The table below lists the change in volume per atom, distance to the site's neighbours and maximum atomic spin moment of 8 manganese-doped crystals. All values were calculated with r2SCAN in the unnamed code.

| crystal | crystal structure | defect | change in volume (%) | mean distance to neighbours (Å) | max. spin moment of an atom (μB) |
|---|---|---|---|---|---|
| Co | fcc | Mn-doped, cell of 27 atoms | 1.0 | 2.5307 | 3.4 |
| Si3N4 | P31c | Mn-doped, cell of 56 atoms | 0.8 | 1.8557 | 2.5 |
| GaFe3 | Cu3Au type | Mn-doped, cell of 32 atoms | 0.5 | 2.5922 | 3.0 |
| AlN | wurtzite | Mn-doped, cell of 72 atoms | 0.4 | 1.9655 | 3.3 |
| ScVO4 | I4_1/a | Mn-doped, cell of 24 atoms | -0.4 | 1.7012 | 1.6 |
| FeCo2Si | Heusler | Mn-doped, cell of 32 atoms | -0.4 | 2.4099 | 3.1 |
| ThTi2O6 | C2/c | Mn-doped, cell of 36 atoms | -0.6 | 1.8989 | 2.5 |
| SrTiO3 | I4/mcm | Mn-doped, cell of 40 atoms | -1.1 | 1.9107 | 2.6 |

As a general tendency, the distance to the site's neighbours and the maximum atomic spin moment rise together: crystals whose distance to the site's neighbours is larger usually have a larger maximum atomic spin moment. This does not hold for Mn-doped GaFe3 and Mn-doped AlN. Although Mn-doped GaFe3 has the larger distance to the site's neighbours of the two (2.5922 Å against 1.9655 Å), its maximum atomic spin moment is smaller, at 3.0 μB against 3.3 μB.